Listed here are 17 crystals of three elements with their minimum direct gap and mean nearest-neighbour distance, as calculated with r2SCAN+rVV10 in VASP.

```
crystal          structure  minimum direct gap (eV)  mean nearest-neighbour distance (Å)
InAlSb2               P3m1                    0.886                                2.711
LuYO3             P6_3/mmc                    3.574                                2.180
HfSnO3                 R-3                    3.498                                2.086
Cu7AgO4               P2/m                    0.719                                1.858
MgCdTe2              P-4m2                    1.998                                2.795
YTaO4                I-4m2                    3.552                                2.013
W4Se5S3               P3m1                    1.074                                2.483
WMo3Te8               Pmm2                    0.995                                2.722
TaBiC2              P6_3mc                    1.634                                2.120
SiSnC2               P-6m2                    0.870                                1.945
LaOF                  R-3m                    4.646                                2.461
GaBN2                 Pmma                    2.601                                1.543
CsCaBr3   cubic perovskite                    5.406                                3.067
W4Se7S                P3m1                    1.106                                2.514
Al2GaP3               P3m1                    2.546                                2.361
MgTiO3                 R3m                    3.692                                1.872
IrTe6Br3              R-3c                    1.410                                2.755
```

I find the largest minimum direct gap for CsCaBr3 and the smallest for Cu7AgO4, at 5.406 eV and 0.719 eV respectively. Between minimum direct gap and mean nearest-neighbour distance there is no evident link in these data. The minimum direct gap hardly differs between InAlSb2 (0.886 eV) and SiSnC2 (0.870 eV), yet the mean nearest-neighbour distance does: 2.711 Å against 1.945 Å.